## Crystals that contain molybdenum and their calculated shear modulus, longitudinal speed of sound and formation energy

Calculated shear modulus, longitudinal speed of sound and formation energy for 10 crystals that contain molybdenum are given in the table. The calculations used PBEsol as implemented in the unnamed code.

```
crystal,structure,shear modulus (GPa),longitudinal speed of sound (km/s),formation energy (eV/atom)
Ti3Mo5,Im-3m,27.68,5.4,-0.09
V3Mo5,Im-3m,95.62,6.5,-0.12
Ta5Mo3,P4/mmm,65.58,4.7,-0.16
Ta4WMo5,P4/mmm,105.32,5.3,-0.17
Rh2WMo,P4/mmm,167.87,6.2,-0.20
WMo3N4,P-3m1,231.11,7.9,-0.53
Mo3AsP2,P-62c,130.43,7.1,-0.59
TiVMo2N4,P3m1,231.65,9.2,-1.03
ZrMoN2,P4/mmm,127.00,7.6,-1.07
CrRe2MoO12,I4/mmm,116.50,8.2,-1.71
```

The longitudinal speed of sound and the shear modulus broadly rise together. Crystals with a higher longitudinal speed of sound mostly also have a higher shear modulus. One departure from the trend: CrRe2MoO12 has a higher longitudinal speed of sound than Rh2WMo (8.2 km/s versus 6.2 km/s), while its shear modulus is lower (116.50 GPa versus 167.87 GPa). The highest shear modulus in the table belongs to TiVMo2N4 (231.65 GPa), and the lowest to Ti3Mo5 (27.68 GPa).